Films with (010) faces: electron affinity, ionisation energy and band gap

The table lists the electron affinity, ionisation energy and band gap of 11 films with (010) faces, calculated with HSE06 in VASP 6.6.1. The geometries used here come from earlier relaxations with LDA.

```
crystal,crystal structure,film,electron affinity (eV),ionisation energy (eV),band gap (eV)
TiO2(010),Pnma,5.5 Å,3.7,8.94,5.2
NbAlO4(010),Cmmm,9.7 Å,5.2,8.12,2.9
Os2P2NCl(010),Pc,5.6 Å,4.7,5.43,0.8
Ge5Te4S(010),Cm,6.1 Å,4.2,4.89,0.7
ScInCu2O4(010),C2/m,8.1 Å,3.0,4.95,1.9
BaZn2As2(010),Pnma,8.4 Å,2.5,4.01,1.5
AlIn2As2P(010),Cm,6.2 Å,4.5,5.60,1.1
SiSe2O6(010),P2_1/c,6.5 Å,4.1,7.86,3.8
KNO3(010),Pnma,10.6 Å,3.1,7.55,4.5
BiSeI(010),Pnma,6.3 Å,4.0,5.89,1.8
In3As2P(010),Imm2,19.0 Å,3.9,5.28,1.4
```

The ionisation energy ranges from 4.01 eV for BaZn2As2(010) to 8.94 eV for TiO2(010). Compared pair by pair, the crystal whose band gap is larger usually has the higher ionisation energy too. The tendency does not hold for ScInCu2O4(010) and AlIn2As2P(010). Although ScInCu2O4(010) has a larger band gap (1.9 eV against 1.1 eV), its ionisation energy of 4.95 eV is lower than the 5.60 eV of AlIn2As2P(010). Likewise, the ionisation energy of BaZn2As2(010) is lower than that of Os2P2NCl(010) (4.01 eV against 5.43 eV), even though BaZn2As2(010) has the larger band gap, 1.5 eV against 0.8 eV. Averaged over the 5 crystals that contain oxygen, the ionisation energy is 7.48 eV. For the rest it is 5.18 eV.